# Worked example with sheets that contain tellurium and their minimum direct gap and mean nearest-neighbour distance

Each row of the table below is one of 7 sheets that contain tellurium. The columns give the minimum direct gap and mean nearest-neighbour distance, which we calculated with optB88-vdW in VASP 6.6.1.

| crystal | form | minimum direct gap (eV) | mean nearest-neighbour distance (Å) |
|---|---|---|---|
| SnBiSbTe4 | single layer | 0.9 | 3.1092 |
| Bi2Te2Se | single layer | 1.2 | 3.0461 |
| GeBiSbTe4 | single layer | 0.6 | 3.0184 |
| GeSb2Te4 | single layer | 0.5 | 2.9986 |
| Sb2Te2Se | single layer | 1.0 | 2.9838 |
| Sc2Te2Se | single layer | 1.1 | 2.7952 |
| WTeSe | turned 180°, Te over a hollow | 0.8 | 2.6290 |

In this set of crystals, the minimum direct gap told us little about the mean nearest-neighbour distance. We saw no clear pattern between them. Looking down the mean nearest-neighbour distance column, we found the largest value for SnBiSbTe4 (3.1092 Å) and the smallest for WTeSe (2.6290 Å).